## Substitution energy and distance to the site's neighbours of point defects in crystals that contain gallium

Listed below are the substitution energy and distance to the site's neighbours of 8 point defects in crystals that contain gallium. All values were obtained from calculations with PET-OMat-S in UPET 0.3.1.

| crystal | crystal structure | defect | substitution energy (eV) | mean distance to neighbours (Å) |
|---|---|---|---|---|
| AlGa3O6 | R3 | Ge-doped, cell of 40 atoms | 4.67 | 1.946 |
| GaN | wurtzite | Mo-doped, cell of 36 atoms | 2.87 | 2.032 |
| GaAs | zinc blende | Si-doped, cell of 32 atoms | 1.03 | 2.427 |
| Ga2AsP | P3m1 | In-doped, cell of 36 atoms | 0.47 | 2.606 |
| AlGa2In2Sb5 | R3m | Cd-doped, cell of 40 atoms | 0.39 | 2.817 |
| GaP | zinc blende | Se-doped, cell of 32 atoms | 0.02 | 2.558 |
| Ga5Ni | I4/mcm | Co-doped, cell of 24 atoms | -0.10 | 2.572 |
| Ga2HgSe4 | I-4 | Br-doped, cell of 35 atoms | -0.12 | 2.814 |

The lowest substitution energy is obtained for Br-doped Ga2HgSe4, with -0.12 eV, and the highest for Ge-doped AlGa3O6, with 4.67 eV. For most entries, a higher substitution energy is accompanied by a smaller distance to the site's neighbours. In-doped Ga2AsP and Se-doped GaP run against this tendency. Although In-doped Ga2AsP has the higher substitution energy (0.47 eV, compared with 0.02 eV for Se-doped GaP), its distance to the site's neighbours of 2.606 Å is larger than the 2.558 Å of Se-doped GaP.

For the defect energies, neutral defects were assumed, and atoms were taken as exchanged with the pure elements.